## Silicon vacancies: defect formation energy, maximum shift of a host atom and outward shift of the neighbours

For 13 silicon vacancies, the table gives defect formation energy, maximum shift of a host atom and outward shift of the neighbours. Everything in it was computed with PET-OMAD-S in UPET.

| crystal | crystal structure | defect | defect formation energy (eV) | max. shift of a host atom (Å) | mean outward shift of neighbours (Å) |
|---|---|---|---|---|---|
| PdPtSi2 | P2_1/m | Si vacancy (site 1 of 2), cell of 31 atoms | 1.086 | 0.07 | 0.0 |
| NiSi2 | fluorite | Si vacancy, cell of 23 atoms | 0.707 | 0.09 | 0.1 |
| Zr2HfTiSi4 | Pm | Si vacancy (site 1 of 4), cell of 31 atoms | 2.442 | 0.09 | 0.0 |
| ZrTiSi4 | Amm2 | Si vacancy (site 3 of 4), cell of 29 atoms | 1.759 | 0.11 | 0.0 |
| TiTa2Si4Ge2 | C2 | Si vacancy (next to 2 Ge, 7 Si, 2 Ta and 3 Ti), cell of 26 atoms | 2.109 | 0.11 | 0.0 |
| NiSi | Pnma | Si vacancy, cell of 31 atoms | 2.153 | 0.11 | 0.0 |
| WMoSi4 | C2/m | Si vacancy (next to 3 Mo, 5 Si and 2 W), cell of 35 atoms | 2.165 | 0.14 | 0.0 |
| HfTiSi4 | F222 | Si vacancy (14-fold site), cell of 35 atoms | 2.243 | 0.15 | 0.0 |
| SrSi2 | P4_132 | Si vacancy, cell of 23 atoms | 0.326 | 0.35 | -0.1 |
| Ti4NiPt3Si8 | Pm | Si vacancy (next to 4 Pt and 2 Ti), cell of 31 atoms | 1.640 | 0.36 | 0.0 |
| Si5C | P3m1 | Si vacancy (site 2 of 5), cell of 23 atoms | 1.985 | 0.47 | -0.4 |
| SiSn | R3m | Si vacancy (site 2 of 5), cell of 29 atoms | 2.019 | 1.45 | -0.3 |
| Si7Ge | Cm | Si vacancy (site 3 of 7), cell of 31 atoms | 2.930 | 2.03 | -0.6 |

The outward shift of the neighbours and the maximum shift of a host atom tend to move in opposite directions here. Where the outward shift of the neighbours is larger, the maximum shift of a host atom is usually smaller. A case that breaks the pattern is the Si vacancy in NiSi2. Its outward shift of the neighbours is larger than that of the Si vacancy in PdPtSi2 (0.1 Å vs. 0.0 Å), and still its maximum shift of a host atom is larger, 0.09 Å against 0.07 Å for the Si vacancy in PdPtSi2. At the top end for maximum shift of a host atom is the Si vacancy in Si7Ge with 2.03 Å. At the bottom is the Si vacancy in PdPtSi2 with 0.07 Å. Defect energies are for neutral defects, with atoms exchanged with the pure elements.